**On the Poisson's ratio and mean nearest-neighbour distance of crystals of space group F-43m**

The following table gives the Poisson's ratio and mean nearest-neighbour distance of 12 crystals of space group F-43m. Every value in it was calculated with SevenNet-0+D3(BJ) in SevenNet 0.13.0.

```
crystal    Poisson's ratio  mean nearest-neighbour distance (Å)
Li6PIO5               0.28                                1.876
Mg4SiSnO8             0.29                                1.877
MgZnAl4O8             0.29                                1.927
Si5SnN8               0.30                                1.868
Hf5SiN8               0.32                                1.989
MgZnGa4O8             0.33                                1.989
Ti5SiN8               0.34                                1.897
MgZnIn4O8             0.34                                2.082
HfSi5N8               0.35                                1.861
MgGa4CdO8             0.35                                2.019
TaPbSbO6              0.35                                2.075
SnSiO4                0.40                                1.667
```

Of the crystals in the table, SnSiO4 has the highest Poisson's ratio (0.40) and Li6PIO5 the lowest (0.28). Knowing the mean nearest-neighbour distance of a crystal in this table tells us little about its Poisson's ratio.